## Films with (110) faces compared by surface energy and mean nearest-neighbour distance

For 16 films with (110) faces, the surface energy and mean nearest-neighbour distance were computed at the PET-MAD-S 1.6 level with UPET. The table gives the results.

| crystal | crystal structure | film | surface energy (J/m²) | mean nearest-neighbour distance (Å) |
|---|---|---|---|---|
| MgSiN2(110) | I-42d | 8.1 Å | 2.2 | 1.7849 |
| NaSi2N3(110) | Cmc2_1 | 4.8 Å | 1.4 | 1.8057 |
| BP(110) | zinc blende | 4.8 Å | 2.1 | 1.9207 |
| TaC(110) | rock salt | 6.3 Å | 3.6 | 2.1212 |
| Sc3In2N5(110) | I4/mmm | 6.9 Å | 1.2 | 2.2258 |
| BeSnAs2(110) | I-42d | 4.0 Å | 0.7 | 2.2936 |
| Ti2Si3Ge(110) | C222_1 | 6.0 Å | 1.7 | 2.4791 |
| HfTiSi2(110) | P2_1/m | 12.0 Å | 2.3 | 2.5011 |
| WSnTe2S2(110) | Imm2 | 10.7 Å | 0.3 | 2.5364 |
| HgCdSe2(110) | Pmn2_1 | 11.4 Å | 0.2 | 2.6048 |
| CsKF2(110) | P4/mmm | 8.8 Å | 0.1 | 2.7339 |
| TiAl(110) | P4/mmm | 8.0 Å | 1.9 | 2.7785 |
| InSb(110) | zinc blende | 9.3 Å | 0.5 | 2.8160 |
| Ca2AuBi(110) | Heusler | 5.3 Å | 0.6 | 3.0529 |
| Sn(110) | I4/mmm | 15.1 Å | 0.4 | 3.1741 |
| Rb2BrCl(110) | P4/mmm | 14.5 Å | 0.2 | 3.4161 |

Crystals with a higher surface energy mostly have a smaller mean nearest-neighbour distance. Compare HfTiSi2(110) and NaSi2N3(110): the surface energy is 2.3 J/m² for HfTiSi2(110) and 1.4 J/m² for NaSi2N3(110), while the mean nearest-neighbour distance is 2.5011 Å and 1.8057 Å. Against the tendency, the mean nearest-neighbour distance of HfTiSi2(110) is larger. Averaged over the 3 crystals that contain titanium, the surface energy is 2.0 J/m². The remaining crystals average 1.0 J/m².